We calculated work function and density of states near the Fermi level for 12 films with (0001) faces. The method was PBEsol, and the program was CP2K. The geometries used here were relaxed with r2SCAN first.

| crystal | crystal structure | film | work function (eV) | DOS within 0.2 eV of the Fermi level (states/eV per atom) |
|---|---|---|---|---|
| Pd2Pt7(0001) | P-31m | 13.5 Å | 5.938 | 2.13 |
| Ni3Sn(0001) | P6_3/mmc | 4.2 Å | 4.798 | 1.64 |
| ScCd3(0001) | P6_3/mmc | 4.8 Å | 4.051 | 1.23 |
| BaMo3Te3(0001) | P6_3/m | 6.8 Å | 3.254 | 0.88 |
| Pt4B(0001) | R-3m | 21.0 Å | 5.698 | 0.75 |
| TaGe2(0001) | P6_222 | 11.2 Å | 4.402 | 0.67 |
| NbSi2(0001) | P6_222 | 4.4 Å | 4.617 | 0.54 |
| Al4CoIr2(0001) | R-3m | 19.9 Å | 4.583 | 0.52 |
| Cu3Sn(0001) | P6_3/mmc | 4.2 Å | 4.508 | 0.52 |
| LiZn3(0001) | P6_3/mmc | 6.4 Å | 4.348 | 0.38 |
| Cu3Ge(0001) | P6_3/mmc | 12.5 Å | 4.919 | 0.30 |
| AgAu2(0001) | CdI2 type | 14.1 Å | 5.239 | 0.29 |

The work function ranges from 3.254 eV for BaMo3Te3(0001) to 5.938 eV for Pd2Pt7(0001). Between the work function and the density of states near the Fermi level, this table shows no clear connection.